This entry covers 13 crystals with the Heusler structure. Their minimum optical phonon frequency, maximum zone-centre phonon frequency without LO shift and mean nearest-neighbour distance come from r2SCAN calculations run in GPAW.

| crystal | min. optical phonon at Γ (cm⁻¹) | max. phonon at Γ, no LO shift (cm⁻¹) | mean nearest-neighbour distance (Å) |
|---|---|---|---|
| Li2MgPb | 127.26 | 321.51 | 2.9354 |
| MgIr2Si | 157.18 | 378.04 | 2.5931 |
| TiNbRu2 | 181.50 | 216.67 | 2.6999 |
| LiRh2As | 163.29 | 430.20 | 2.5593 |
| CsNa2As | 68.42 | 134.03 | 3.3421 |
| LiAg2Sb | 77.94 | 227.84 | 2.9151 |
| VAlFe2 | 252.03 | 392.72 | 2.4592 |
| TiCo2Sn | 211.87 | 235.03 | 2.6238 |
| Ni2SiGe | 127.68 | 227.00 | 2.4850 |
| TiTaRu2 | 164.69 | 223.14 | 2.7003 |
| LiAl2Ni | 225.29 | 503.62 | 2.5320 |
| MnCo2Si | 275.57 | 327.99 | 2.4251 |
| MnAlAu2 | 80.39 | 206.94 | 2.7639 |

Looking at the mean nearest-neighbour distance, MnCo2Si is at the low end of the table with 2.4251 Å and CsNa2As at the high end with 3.3421 Å. In general, where the mean nearest-neighbour distance is larger, the minimum optical phonon frequency is lower, with some exceptions.

It does not hold for TiNbRu2 and Ni2SiGe. Here the crystal with the larger mean nearest-neighbour distance, TiNbRu2 (2.6999 Å against 2.4850 Å), is also the one whose minimum optical phonon frequency is higher (181.50 cm⁻¹ against 127.68 cm⁻¹). Although the mean nearest-neighbour distance is almost the same for VAlFe2 and Ni2SiGe, at 2.4592 Å and 2.4850 Å, the minimum optical phonon frequency differs clearly: 252.03 cm⁻¹ against 127.68 cm⁻¹.